Maximum zone-centre phonon frequency without LO shift, bulk modulus, Young's modulus and volume per atom across a set of crystals that contain lithium

The table covers 12 crystals that contain lithium. For each one it lists the maximum zone-centre phonon frequency without LO shift, bulk modulus, Young's modulus and volume per atom, as calculated in SevenNet 0.13.0 with SevenNet-l3i5.

```
crystal       structure  max. phonon at Γ, no LO shift (cm⁻¹)  bulk modulus (GPa)  Young's modulus (GPa)  volume per atom (Å³)
CsLiTa2O6         Fm-3m                                   847               184.6                 268.17                 13.34
LiLaTi2O6        P4/mmm                                   772               178.1                 211.40                 11.85
NaLiAl2O4          C2/m                                   670               136.4                 214.96                  9.11
LiTa2AuO6            R3                                   847               118.5                 137.08                 11.99
Li6NbAsO8            P2                                   761                87.3                 123.85                  9.30
LiAu7O4            C2/m                                   652                81.2                  19.33                 16.71
LiMn4CuS8         F-43m                                   442                78.0                  64.20                 16.61
LiSiBS4             I-4                                   610                42.6                  62.35                 18.59
LiScNbS4           P2/m                                   354                41.5                  56.26                 19.54
LiFeS2O8           C2/m                                  1226                29.9                  54.54                 12.21
NaLiSe     half-Heusler                                   233                26.5                  31.41                 22.77
NaLiS2         P6_3/mmc                                   373                21.7                  12.76                 19.52
```

If we sort the table by maximum zone-centre phonon frequency without LO shift, LiFeS2O8 comes out on top with 1226 cm⁻¹ and NaLiSe at the bottom with 233 cm⁻¹. Here maximum zone-centre phonon frequency without LO shift and volume per atom tend to go in opposite directions: where the maximum zone-centre phonon frequency without LO shift is higher, the volume per atom is mostly smaller. A counterexample is LiFeS2O8, which has a higher maximum zone-centre phonon frequency without LO shift than NaLiAl2O4 (1226 cm⁻¹ against 670 cm⁻¹) and still a volume per atom that is larger (12.21 Å³ against 9.11 Å³). The mean maximum zone-centre phonon frequency without LO shift is 825 cm⁻¹ for the 7 crystals that contain oxygen and 402 cm⁻¹ for all the others.